**Results for band gap and electron affinity of films with (11-20) faces that contain tin**

The table lists the band gap and electron affinity of 14 films with (11-20) faces that contain tin, as calculated with r2SCAN in VASP. Before the values were calculated, the structures were relaxed with PBEsol.

\begin{tabular}{lrrrr}
\hline
crystal & crystal structure & film & band gap (eV) & electron affinity (eV) \\
\hline
SnC(11-20) & wurtzite & 10.7 Å, H-capped & 2.218 & 2.49 \\
Si2GeSn(11-20) & P3m1 & 6.1 Å, H-capped & 2.115 & 3.13 \\
SiGeSn2(11-20) & R3m & 4.2 Å, H-capped & 1.973 & 3.17 \\
SnPbSeS(11-20) & P3m1 & 4.1 Å & 1.682 & 3.36 \\
Sn2SeS(11-20) & R-3m & 4.1 Å & 1.503 & 3.56 \\
Si3Sn(11-20) & R3m & 8.1 Å, H-capped & 1.377 & 3.43 \\
Ge4SnTe2S3(11-20) & R3m & 4.0 Å & 1.260 & 3.85 \\
MgSnCS(11-20) & R3m & 3.8 Å & 1.145 & 4.24 \\
NaSnN(11-20) & P6\_3mc & 6.6 Å & 0.914 & 2.59 \\
SnPbTe2(11-20) & R-3m & 9.0 Å & 0.827 & 3.85 \\
Sn2TeSe(11-20) & R-3m & 8.7 Å & 0.726 & 3.90 \\
Si3SnC4(11-20) & P3m1 & 8.0 Å & 0.725 & 4.46 \\
GeSn4Te5(11-20) & R-3m & 8.8 Å & 0.521 & 3.97 \\
ZnSnN2(11-20) & P3m1 & 6.8 Å & 0.271 & 5.07 \\
\hline
\end{tabular}

Where the band gap is larger, the electron affinity is mostly smaller. One exception is given by Sn2SeS(11-20), whose band gap (1.503 eV) is larger than that of NaSnN(11-20) (0.914 eV) while its electron affinity (3.56 eV) is larger than that of NaSnN(11-20) (2.59 eV).